Listed here are 11 crystals of three elements with their density and volume per atom. The values come from calculations with PBE, run in VASP 6.6.1.

<table>
<tr><th>crystal</th><th>structure</th><th>density (g/cm³)</th><th>volume per atom (Å³)</th></tr>
<tr><td>Ta2B2O</td><td>P-3m1</td><td>12.46</td><td>10.65</td></tr>
<tr><td>PtSeS4</td><td>P-6m2</td><td>5.69</td><td>19.56</td></tr>
<tr><td>FeCo3Ge4</td><td>R3</td><td>8.65</td><td>12.55</td></tr>
<tr><td>Ge3SnTe4</td><td>R3m</td><td>5.87</td><td>29.96</td></tr>
<tr><td>VAl4N5</td><td>C2/c</td><td>4.43</td><td>8.58</td></tr>
<tr><td>Ga2GeO5</td><td>F-43m</td><td>3.55</td><td>17.06</td></tr>
<tr><td>GaInPb3</td><td>R3m</td><td>7.01</td><td>38.20</td></tr>
<tr><td>BaLi2S2</td><td>P-3m1</td><td>3.10</td><td>23.07</td></tr>
<tr><td>Cd3SeS2</td><td>P6/mmm</td><td>5.39</td><td>24.66</td></tr>
<tr><td>SrMo2Ge2</td><td>P4/mmm</td><td>4.80</td><td>29.39</td></tr>
<tr><td>K6SbP</td><td>Fm-3m</td><td>1.12</td><td>72.06</td></tr>
</table>

- The density gives little guide to the volume per atom here.
- Dividing the mean atomic mass by the volume per atom gives the density. When the mass is in u and the volume in Å³, the quotient times 1.6605 is the density in g/cm³.
- K6SbP shows the largest volume per atom in the table (72.06 Å³), while VAl4N5 shows the smallest (8.58 Å³).